# Crystals of space group P3m1 that contain selenium compared by density of states near the Fermi level, density and lattice parameter a

For 7 crystals of space group P3m1 that contain selenium, the table gives the density of states near the Fermi level, density and lattice parameter a that LDA calculations in CP2K yield.

| crystal | DOS within 0.2 eV of the Fermi level (states/eV per atom) | density (g/cm³) | a (Å) |
|---|---|---|---|
| TiMoSeS | 0.66 | 7.106 | 3.24 |
| Cd2SnTeSe2 | 0.15 | 7.090 | 4.12 |
| Ti3Se4S2 | 0.29 | 5.037 | 3.40 |
| Mg3SiSe | 0.09 | 2.811 | 4.21 |
| GaIn2Se2S2 | 0.43 | 5.025 | 3.95 |
| AlAgSb2Se5 | 0.16 | 6.346 | 3.90 |
| GeSeS | 0.21 | 5.068 | 3.47 |

In most cases, a crystal with a higher density of states near the Fermi level shows a smaller lattice parameter a. Compare GaIn2Se2S2 with GeSeS: the density of states near the Fermi level is 0.43 states/eV per atom for GaIn2Se2S2 and 0.21 states/eV per atom for GeSeS, while the lattice parameter a is 3.95 Å and 3.47 Å. So the crystal with the higher density of states near the Fermi level here has the larger lattice parameter a. Of all entries, Mg3SiSe has the largest lattice parameter a, at 4.21 Å, and TiMoSeS the smallest lattice parameter a, at 3.24 Å.

Because LDA usually underestimates volumes slightly, the densities it gives are usually slightly too high.